## Log entry: distance to the site's neighbours and gap between filled and empty levels of point defects in crystals that contain titanium

Here are distance to the site's neighbours and gap between filled and empty levels for 8 point defects in crystals that contain titanium. All values come from PBEsol calculations run in the unnamed plane-wave code.

```json
[
  {"crystal": "TiSiC2", "crystal structure": "R3m", "defect": "6.25% N", "mean distance to neighbours (Å)": 1.947, "gap between filled and empty levels (eV)": 0.000},
  {"crystal": "Ba3HfTi2O9", "crystal structure": "Cmm2", "defect": "F-doped, cell of 30 atoms", "mean distance to neighbours (Å)": 2.120, "gap between filled and empty levels (eV)": 0.000},
  {"crystal": "Ba2ZrTiO6", "crystal structure": "Fm-3m", "defect": "F-doped, cell of 40 atoms", "mean distance to neighbours (Å)": 2.155, "gap between filled and empty levels (eV)": 0.000},
  {"crystal": "TiSnS4", "crystal structure": "Imma", "defect": "In-doped, cell of 36 atoms", "mean distance to neighbours (Å)": 2.622, "gap between filled and empty levels (eV)": 0.000},
  {"crystal": "ZrHfTiGeO8", "crystal structure": "I-4", "defect": "Nb-doped, cell of 48 atoms", "mean distance to neighbours (Å)": 2.157, "gap between filled and empty levels (eV)": 0.150},
  {"crystal": "TiSiO4", "crystal structure": "C2", "defect": "Nb-doped, cell of 36 atoms", "mean distance to neighbours (Å)": 1.878, "gap between filled and empty levels (eV)": 0.164},
  {"crystal": "TiO2", "crystal structure": "Imma", "defect": "Er-doped, +3% biaxial strain in the (100) plane, cell of 30 atoms", "mean distance to neighbours (Å)": 2.125, "gap between filled and empty levels (eV)": 0.417},
  {"crystal": "Sr2TiO4", "crystal structure": "I4/mmm", "defect": "P-doped, cell of 35 atoms", "mean distance to neighbours (Å)": 2.335, "gap between filled and empty levels (eV)": 0.530}
]
```

In this table, distance to the site's neighbours and gap between filled and empty levels don't show any clear relation. F-doped Ba3HfTi2O9 and Er-doped TiO2 sit side by side in distance to the site's neighbours, at 2.120 Å and 2.125 Å, but come apart in gap between filled and empty levels, at 0.000 eV and 0.417 eV.